The following table gives mean nearest-neighbour distance and work function for 8 single layers. The values were obtained with RPBE, as implemented in GPAW 26.7.0.

```
crystal  mean nearest-neighbour distance (Å)  work function (eV)
NbSe2                                 2.6288                5.44
TiSe2                                 2.5860                5.27
TiTe2                                 2.8018                4.80
ReMoS4                                2.4045                4.38
ReMoTe4                               2.7134                4.34
ReMoSe4                               2.5337                4.21
ReTeSe                                2.6023                4.02
ReTe2                                 2.7146                3.82
```

In this table, the work function and the mean nearest-neighbour distance show no clear relation. Of the crystals in the table, 5 contain rhenium. Their mean work function is 4.15 eV, while the others average 5.17 eV.